Calculated density of states near the Fermi level, surface energy, band gap and mean nearest-neighbour distance of films with (11-20) faces

Runs with PBE in VASP 6.6.1 give the density of states near the Fermi level, surface energy, band gap and mean nearest-neighbour distance of 13 films with (11-20) faces shown below.

| crystal | crystal structure | film | DOS within 0.2 eV of the Fermi level (states/eV per atom) | surface energy (J/m²) | band gap (eV) | mean nearest-neighbour distance (Å) |
|---|---|---|---|---|---|---|
| Co2Rh(11-20) | CdI2 type | 5.2 Å | 1.174 | 2.201 | 0.00 | 2.42 |
| HfGa(11-20) | WC type | 9.4 Å | 0.863 | 1.323 | 0.00 | 2.84 |
| Cu2Pt(11-20) | CdI2 type | 4.0 Å | 0.852 | 1.758 | 0.00 | 2.53 |
| TiMoC(11-20) | P3m1 | 7.5 Å | 0.790 | 2.946 | 0.00 | 2.06 |
| TiBeB(11-20) | P-6m2 | 6.6 Å | 0.776 | 3.291 | 0.00 | 2.00 |
| MoN(11-20) | WC type | 4.3 Å | 0.747 | 1.971 | 0.00 | 2.09 |
| WN(11-20) | WC type | 14.4 Å | 0.526 | 1.670 | 0.00 | 2.16 |
| InPb(11-20) | R-3m | 10.5 Å | 0.503 | 0.346 | 0.00 | 3.33 |
| InAg(11-20) | P3m1 | 4.9 Å | 0.471 | 0.488 | 0.00 | 2.85 |
| PtAs2(11-20) | CdI2 type | 3.6 Å | 0.430 | 0.342 | 0.00 | 2.47 |
| Cd2AgAuSb2(11-20) | R3m | 7.1 Å | 0.421 | 0.470 | 0.00 | 2.81 |
| Cu(11-20) | hcp | 6.4 Å | 0.343 | 1.516 | 0.00 | 2.49 |
| SrAu2(11-20) | P6/mmm | 4.8 Å | 0.268 | 0.702 | 0.00 | 3.01 |

At the top in mean nearest-neighbour distance stands InPb(11-20) with 3.33 Å, at the bottom TiBeB(11-20) with 2.00 Å. Sorting by surface energy roughly reverses the order by mean nearest-neighbour distance: the higher the surface energy, the smaller the mean nearest-neighbour distance, on the whole. Compare HfGa(11-20) with PtAs2(11-20): the surface energy of HfGa(11-20) is higher at 1.323 J/m² (against 0.342 J/m²), but its mean nearest-neighbour distance of 2.84 Å is larger than the 2.47 Å of PtAs2(11-20). Compare InPb(11-20) and PtAs2(11-20). Their surface energies nearly match at 0.346 J/m² and 0.342 J/m², while their mean nearest-neighbour distances stand clearly apart at 3.33 Å and 2.47 Å.